**Point defects in crystals that contain selenium: calculated maximum shift of a host atom and gap between filled and empty levels**

We computed the maximum shift of a host atom and gap between filled and empty levels of 9 point defects in crystals that contain selenium with PBE in the unnamed code. The values are listed below.

```
crystal     crystal structure                                                                              defect  max. shift of a host atom (Å)  gap between filled and empty levels (eV)
AlGaCu2Se4                I-4                                                 Ga-on-Al antisite, cell of 40 atoms                          0.033                                      0.31
AlGaAg2Se4                I-4                                   Al-on-Ag antisite (site 2 of 2), cell of 40 atoms                          0.126                                      0.00
Sc2SeO2                I4/mmm                                                        Sc vacancy, cell of 44 atoms                          0.218                                      0.00
InCuSe2                 I-42d                                                   Cu interstitial, cell of 33 atoms                          0.235                                      0.00
TeSe                       C2                                                    O interstitial, cell of 37 atoms                          0.335                                      0.44
GaInCdSe4                 I-4                                                    H interstitial, cell of 36 atoms                          0.410                                      0.00
ZrSnSe4                     –                                                 Sn vacancy, sheet, cell of 35 atoms                          0.959                                      0.35
Zn3CdSeS3                  Cm  S vacancy (site 3 of 3), +1.6% biaxial strain in the (001) plane, cell of 31 atoms                          1.080                                      1.33
ZnCd2Se2S               I-4m2                                                    S interstitial, cell of 31 atoms                          1.205                                      0.59
```

- The mean gap between filled and empty levels is 0.64 eV for the 3 crystals that contain cadmium and 0.18 eV for all other entries.
- Looking down the table, one sees that the maximum shift of a host atom mostly follows the gap between filled and empty levels: crystals with a larger gap between filled and empty levels usually have a larger maximum shift of a host atom.
- The trend does not hold for the Ga-on-Al antisite in AlGaCu2Se4 and the Cu interstitial in InCuSe2. Although the Ga-on-Al antisite in AlGaCu2Se4 has the larger gap between filled and empty levels of the two (0.31 eV against 0.00 eV), its maximum shift of a host atom is smaller than that of the Cu interstitial in InCuSe2 (0.033 Å against 0.235 Å).